Here you find 9 point defects in crystals that contain rhodium. For each of them, the distance to the site's neighbours and change in volume per atom were calculated with PET-MAD-S 1.6 in UPET 0.3.1, and the table shows the results.

\begin{tabular}{lrrrr}
\hline
crystal & crystal structure & defect & mean distance to neighbours (Å) & change in volume (\%) \\
\hline
AlRh & CsCl type & 6.25\% Pt & 2.6181 & 0.54 \\
Rh3Te2 & Cmcm & 8.33\% Br & 2.7371 & 0.16 \\
Al2CuRh & Pmm2 & Zn-doped, cell of 24 atoms & 2.6386 & 1.01 \\
PtRhRu2 & Pmm2 & 25\% Au & 2.7508 & 3.54 \\
Al2RhRu & P4/mmm & Pd-doped, cell of 32 atoms & 2.6138 & 0.23 \\
RhRu5 & Pmm2 & 25\% Ag & 2.7077 & 0.72 \\
RhSb3 & Im-3 & 8.33\% Pb & 2.8404 & 1.07 \\
Rh2As & antifluorite & 25\% Sb & 2.5699 & 4.29 \\
ThRhSi3 & I4mm & Zn-doped, cell of 25 atoms & 2.5411 & 0.39 \\
\hline
\end{tabular}

The change in volume per atom ranges from 0.16 % for Rh3Te2 with 8.33% Br to 4.29 % for Rh2As with 25% Sb. The distance to the site's neighbours and the change in volume per atom vary here without any evident relation to each other.